## Formation energies for a set of crystals of two elements

Given below are formation energies of 8 crystals of two elements, as calculated with RPA@r2SCAN using VASP. Structures were relaxed beforehand with r2SCAN+rVV10, not with the method used here. No calculation was needed for the mean atomic mass, which follows directly from the formula.

| crystal | structure | mean atomic mass (u) | formation energy (eV/atom) |
|---|---|---|---|
| CoCl2 | fluorite | 43.28 | -0.6151 |
| CoCl2 | R-3m | 43.28 | -0.9837 |
| GeH4 | P2_12_12_1 | 15.33 | 0.1105 |
| GeH4 | C2/c | 15.33 | 0.3199 |
| GeH4 | Cmcm | 15.33 | 0.4138 |
| CO2 | P4_2/mnm | 14.67 | -1.3746 |
| BN | NiAs type | 12.41 | 0.6065 |
| BN | wurtzite | 12.41 | -1.2877 |

In this table, the mean atomic mass does not follow the formation energy in any clear way. Averaged over the 3 crystals that contain germanium, the formation energy is 0.2814 eV/atom. Over the remaining crystals it is -0.7309 eV/atom.